Calculated maximum zone-centre phonon frequency without LO shift, formation energy, elastic constant C12 and volume per atom of crystals of space group P-3m1

Calculations with PET-OMAD-S in UPET 0.3.1 gave the maximum zone-centre phonon frequency without LO shift, formation energy, elastic constant C12 and volume per atom of 16 crystals of space group P-3m1. These values are collected in the table.

<table>
<tr><th>crystal</th><th>max. phonon at Γ, no LO shift (cm⁻¹)</th><th>formation energy (eV/atom)</th><th>C12 (GPa)</th><th>volume per atom (Å³)</th></tr>
<tr><td>Ta3SiGe2</td><td>404</td><td>-0.0482</td><td>99</td><td>17.3</td></tr>
<tr><td>ZrTa5C6</td><td>700</td><td>-0.7569</td><td>164</td><td>11.2</td></tr>
<tr><td>YSc5N6</td><td>649</td><td>-2.0366</td><td>93</td><td>11.6</td></tr>
<tr><td>CaLa2Hf</td><td>123</td><td>0.2050</td><td>115</td><td>31.6</td></tr>
<tr><td>Ge3Te2S</td><td>189</td><td>-0.1282</td><td>32</td><td>23.4</td></tr>
<tr><td>HfNb2</td><td>179</td><td>0.0752</td><td>122</td><td>18.7</td></tr>
<tr><td>CaHg2Bi2</td><td>163</td><td>-0.3104</td><td>44</td><td>29.5</td></tr>
<tr><td>Y3Mg2Al</td><td>235</td><td>-0.2207</td><td>28</td><td>25.0</td></tr>
<tr><td>NbPbC2</td><td>643</td><td>0.7698</td><td>119</td><td>16.7</td></tr>
<tr><td>Nb4AlRuC2</td><td>664</td><td>-0.4797</td><td>109</td><td>13.9</td></tr>
<tr><td>NbSnC2</td><td>664</td><td>0.4713</td><td>188</td><td>14.4</td></tr>
<tr><td>Sn6SeS5</td><td>212</td><td>-0.4585</td><td>35</td><td>24.0</td></tr>
<tr><td>LiAuSn2</td><td>385</td><td>-0.3097</td><td>46</td><td>22.0</td></tr>
<tr><td>ZrMo3N4</td><td>964</td><td>-0.8155</td><td>186</td><td>10.3</td></tr>
<tr><td>TaNb2P3</td><td>377</td><td>-0.6247</td><td>133</td><td>15.9</td></tr>
<tr><td>CaPb2Bi2</td><td>110</td><td>-0.2427</td><td>40</td><td>34.6</td></tr>
</table>

NbSnC2 has the highest elastic constant C12 in the table, at 188 GPa. Y3Mg2Al has the lowest, at 28 GPa. In most pairs of crystals, the one with the larger volume per atom has the lower elastic constant C12. HfNb2 is an exception. Its volume per atom is larger than that of YSc5N6, 18.7 Å³ against 11.6 Å³. Yet its elastic constant C12 is higher, 122 GPa against 93 GPa. Averaged over the 4 crystals that contain carbon, the elastic constant C12 is 145 GPa. Averaged over the others, it is 81 GPa.